### Crystals of space group P3m1 that contain nitrogen: elastic constant C33 and Debye temperature

Each row of the table is one of 9 crystals of space group P3m1 that contain nitrogen. The columns give the elastic constant C33 and Debye temperature. These are results of MACE-MPA-0 calculations in MACE.

```
crystal	C33 (GPa)	elastic Debye temperature (K)
Al3In3As2N4	188.18	355.3
MgGeAsN	138.49	371.2
AlGa2AsN2	183.61	397.2
TaNb2CN2	653.58	531.3
ZrNbCrN3	347.43	572.5
MgGeN2	266.52	577.1
Cr2AlWN4	490.31	601.9
HfV5CN5	497.88	615.8
TiRuMo2N4	634.73	651.7
```

The Debye temperature ranges from 355.3 K for Al3In3As2N4 to 651.7 K for TiRuMo2N4. The Debye temperature and the elastic constant C33 tend to rise together. There may be exceptions. Compare Cr2AlWN4 with TaNb2CN2. Cr2AlWN4 has a Debye temperature of 601.9 K, TaNb2CN2 one of 531.3 K. Still, Cr2AlWN4 has a lower elastic constant C33, with 490.31 GPa against 653.58 GPa. 3 crystals in the table contain arsenic. Their mean Debye temperature is 374.6 K. The mean for the others is 591.7 K.